# Band gap and effective electron mass of crystals that contain lithium

We calculate the band gap and effective electron mass of 16 crystals that contain lithium with mBJ, using VASP, and collect the results below. The crystal structures come from an earlier relaxation with r2SCAN.

```json
[
  {"crystal": "LiAuTe4", "structure": "P2/c", "band gap (eV)": 0.48, "electron mass (mₑ)": 0.2},
  {"crystal": "LiBC", "structure": "P6_3/mmc", "band gap (eV)": 1.66, "electron mass (mₑ)": 0.2},
  {"crystal": "LiCdAgSiS4", "structure": "I-4", "band gap (eV)": 2.85, "electron mass (mₑ)": 0.3},
  {"crystal": "Li9Sb2As", "structure": "Immm", "band gap (eV)": 1.41, "electron mass (mₑ)": 0.4},
  {"crystal": "Li2CdSnS4", "structure": "Pmn2_1", "band gap (eV)": 3.16, "electron mass (mₑ)": 0.4},
  {"crystal": "LiCl", "structure": "rock salt", "band gap (eV)": 8.53, "electron mass (mₑ)": 0.5},
  {"crystal": "NaLiY2Se4", "structure": "Cm", "band gap (eV)": 2.06, "electron mass (mₑ)": 0.5},
  {"crystal": "NaLiB2C2", "structure": "P-3m1", "band gap (eV)": 2.11, "electron mass (mₑ)": 0.6},
  {"crystal": "Li2SnO3", "structure": "Cmc2_1", "band gap (eV)": 3.95, "electron mass (mₑ)": 0.7},
  {"crystal": "LiNbO3", "structure": "R-3c", "band gap (eV)": 3.27, "electron mass (mₑ)": 0.7},
  {"crystal": "LiTaO3", "structure": "R-3c", "band gap (eV)": 4.61, "electron mass (mₑ)": 0.8},
  {"crystal": "LiTaN2", "structure": "R-3m", "band gap (eV)": 2.31, "electron mass (mₑ)": 0.8},
  {"crystal": "Li7SbO6", "structure": "R3", "band gap (eV)": 5.78, "electron mass (mₑ)": 0.9},
  {"crystal": "Li7BiO6", "structure": "R3", "band gap (eV)": 3.59, "electron mass (mₑ)": 1.2},
  {"crystal": "LiAlC2O6", "structure": "R-3", "band gap (eV)": 7.07, "electron mass (mₑ)": 1.4},
  {"crystal": "LiN3", "structure": "R-3m", "band gap (eV)": 4.59, "electron mass (mₑ)": 2.5}
]
```

Crystals with a larger band gap mostly have a larger effective electron mass as well. One exception is LiCl compared with Li7BiO6. Its band gap is larger (8.53 eV against 3.59 eV), while its effective electron mass is smaller (0.5 mₑ against 1.2 mₑ).